The numbers in this table are calculated, not measured: maximum atomic spin moment, mean nearest-neighbour distance and formation energy for 13 crystals of space group I4mm, from PBEsol runs in VASP 6.6.1.

```
crystal    max. spin moment of an atom (μB)  mean nearest-neighbour distance (Å)  formation energy (eV/atom)
SrGdCuO4                               6.78                               2.0602                      -2.319
GdInCuO4                               6.77                               2.0826                      -1.922
GdAl3Au                                6.80                               2.6140                      -0.623
HfTiCrN3                               2.23                               2.0338                      -1.489
BaHfCoO4                               1.26                               2.0482                      -2.429
Co3IrRu                                1.67                               2.4844                       0.087
HfVRuN3                                0.55                               2.0179                      -0.867
LuVAg                                  2.10                               2.8312                       0.187
ScMn2AlAs                              2.09                               2.4923                      -0.392
MnCoPt                                 2.86                               2.4674                      -0.021
BaSrRhO4                               0.25                               2.1558                      -2.042
TiNbCu3                                0.19                               2.5531                       0.017
Fe2NiPt2                               2.76                               2.4786                      -0.051
```

Of all crystals in the table, LuVAg has the highest formation energy (0.187 eV/atom) and BaHfCoO4 the lowest formation energy (-2.429 eV/atom). On the whole, crystals with a larger mean nearest-neighbour distance also have a higher formation energy, though not every pair follows this. SrGdCuO4 and HfVRuN3 don't fit this. The mean nearest-neighbour distance of SrGdCuO4 is larger (2.0602 Å vs. 2.0179 Å), but its formation energy of -2.319 eV/atom is lower than the -0.867 eV/atom of HfVRuN3. Same story for GdAl3Au versus Co3IrRu. The mean nearest-neighbour distance of GdAl3Au is larger, 2.6140 Å compared with 2.4844 Å, but its formation energy is lower, at -0.623 eV/atom against 0.087 eV/atom for Co3IrRu.